# Band gap, effective hole mass and effective electron mass of crystals of four elements, a worked exercise

Here 17 crystals of four elements are set out with their band gap, effective hole mass and effective electron mass. None of these figures is measured: each was computed with PBE+D3(BJ) in VASP. All geometries were taken from earlier relaxations with PBE.

```
crystal               band gap (eV)  hole mass (mₑ)  electron mass (mₑ)
Na2Li2Se3S (P3m1)              0.48           1.312                 0.3
Al5Sb2As2P (Cm)                0.99           0.337                 0.4
Zn4SiGe3N8 (P1)                1.83           1.181                 0.2
Ba3SrCl4F4 (I4mm)              5.50           1.833                 0.6
MgGeAsP (I2_12_12_1)           1.05           0.199                 0.1
Si3GePb4C8 (I-4m2)             0.84           0.229                 0.1
BaSrCl2F2 (Imma)               5.69           1.526                 0.6
CsRbPb2Br6 (P4/mmm)            1.78           0.180                 0.2
LaLuAl2O6 (I-42m)              3.87           1.108                 0.7
SiGe3Pb4C8 (I-4m2)             0.48           0.144                 0.1
CsRbSn2Br6 (P4/mmm)            0.65           0.070                 0.1
Cs2Au2I3Br3 (Fmm2)             0.60           0.194                 0.2
Si2GeSnO8 (C2)                 3.29           3.528                 0.6
BaSr3Cl4F4 (I4mm)              5.76           2.099                 0.6
Mg2Ge2As3P (C2)                0.78           0.160                 0.1
NaLiSeS (P3m1)                 0.65           1.339                 0.4
Cs2Au2I5Br (Fmm2)              0.67           0.243                 0.2
```

The effective electron mass and the effective hole mass broadly rise together: the crystals with a larger effective electron mass are, for the most part, those with a larger effective hole mass. Compare CsRbPb2Br6 with Si3GePb4C8: CsRbPb2Br6 has the larger effective electron mass, 0.2 mₑ as against 0.1 mₑ, and yet its effective hole mass (0.180 mₑ) is smaller than that of Si3GePb4C8 (0.229 mₑ). Looking down the effective hole mass column, the values run from 0.070 mₑ for CsRbSn2Br6 up to 3.528 mₑ for Si2GeSnO8.